# Mean nearest-neighbour distance, formation energy and density across crystals of space group Cmmm

The table below covers 10 crystals of space group Cmmm. The mean nearest-neighbour distance, formation energy and density in it were calculated with PBEsol, using VASP 6.6.1. The mean atomic mass is set by the formula alone, and the calculations don't enter into it.

```
crystal    mean nearest-neighbour distance (Å)  formation energy (eV/atom)  mean atomic mass (u)  density (g/cm³)
Mg2NiH4                                   1.73                     -0.2166                 15.90              2.9
Cd2NiH4                                   1.74                      0.1105                 41.08              6.9
MgBi2O6                                   2.08                     -1.3007                 59.81              7.6
Hf3NbO8                                   2.16                     -3.3115                 63.03             10.0
TaAsSe2O2                                 2.25                     -1.0343                 74.30              7.2
W2MoSe9                                   2.45                      0.1800                 97.86              5.1
YTlBr4                                    2.83                     -1.6298                102.15              4.5
Hf4TlSn2                                  2.84                     -0.0658                165.11             12.8
Ag9AuBi2                                  2.89                      0.0376                132.15             11.8
Pb4SeS3                                   2.96                     -0.5443                125.49              7.9
```

If you sort by mean nearest-neighbour distance, you'll see that the mean atomic mass mostly goes up along with it, so a larger mean nearest-neighbour distance tends to come with a higher mean atomic mass. Not every crystal fits, though. Pb4SeS3 has a mean nearest-neighbour distance of 2.96 Å against 2.84 Å for Hf4TlSn2, but its mean atomic mass, at 125.49 u, is lower than the 165.11 u of Hf4TlSn2. If you look at YTlBr4 and Hf4TlSn2, the mean nearest-neighbour distance is close, 2.83 Å versus 2.84 Å, but the mean atomic mass is 102.15 u versus 165.11 u, which is a clear difference.